Densities of states near the Fermi level for a set of crystals of space group Pmn2_1

This table holds the densities of states near the Fermi level that I calculated for 9 crystals of space group Pmn2_1. The calculations were done with r2SCAN in the unnamed plane-wave code. Before these calculations, I had relaxed the crystal structures with PBE. Unlike the other values, the mean atomic mass follows from the formula alone.

| crystal | mean atomic mass (u) | DOS within 0.2 eV of the Fermi level (states/eV per atom) |
|---|---|---|
| AgPtSnSb | 135.9 | 0.46 |
| NiPdSi2 | 55.3 | 0.29 |
| FeMoAs2 | 75.4 | 0.46 |
| ZrTiSi2 | 48.8 | 0.28 |
| CoAgSn2 | 101.1 | 0.54 |
| MgCuO2 | 30.0 | 0.50 |
| NiPtSi2 | 77.5 | 0.27 |
| NiRuSiSn | 76.6 | 0.41 |
| ZrHfN | 94.6 | 0.42 |

Of all the crystals, CoAgSn2 has the highest density of states near the Fermi level, at 0.54 states/eV per atom, and NiPtSi2 has the lowest, at 0.27 states/eV per atom. Comparing the density of states near the Fermi level with the mean atomic mass, I find no consistent pattern. I separated the 4 crystals that contain silicon from the rest. Their mean density of states near the Fermi level is 0.31 states/eV per atom, that of the rest 0.48 states/eV per atom.